**Computed band gap, formation energy and density for crystals that contain scandium**

Below are PBEsol values of band gap, formation energy and density for 16 crystals that contain scandium, all calculated with the unnamed code.

```
crystal,band gap (eV),formation energy (eV/atom),density (g/cm³)
ScZn2Au (Heusler),0.0,-0.49,9.825
Sc3AuRu2 (P4/mmm),0.0,-0.69,8.812
LaLuSc2O6 (I-42m),3.4,-3.46,6.695
ScGeBiTe4 (Cmme),0.0,-0.41,6.495
LaScGa2O6 (I-42m),3.2,-2.63,6.392
YSc2InN4 (I4/mmm),0.6,-1.37,5.862
ScTe (NiAs type),0.0,-1.23,5.836
ScZn3InO6 (R3m),1.3,-1.94,5.529
Y3ScO (Pm-3m),0.0,-1.18,4.918
KScNb2O6 (P4/mmm),0.0,-2.53,4.879
Sc2BiSbS4 (C2),0.0,-1.25,4.863
YSc4N5 (I4/mmm),0.0,-1.98,4.749
ScAl2GaO6 (Cm),3.8,-2.82,4.438
Sc6BN7 (C2/m),0.0,-1.49,4.279
Sc2GaC (P6_3/mmc),0.0,-0.57,4.242
Sc2AlC2 (I4/mmm),0.0,-0.46,3.486
```

The highest formation energy in the table belongs to ScGeBiTe4 (−0.41 eV/atom), the lowest formation energy to LaLuSc2O6 (−3.46 eV/atom). Across the table, a higher formation energy generally occurs with a smaller band gap. Exceptions exist. One is YSc2InN4, whose formation energy of −1.37 eV/atom is higher than the −2.53 eV/atom of KScNb2O6, while its band gap of 0.6 eV is larger than the 0.0 eV of KScNb2O6. Averaged over the 6 crystals that contain oxygen, the formation energy is −2.43 eV/atom, against −0.99 eV/atom for the rest.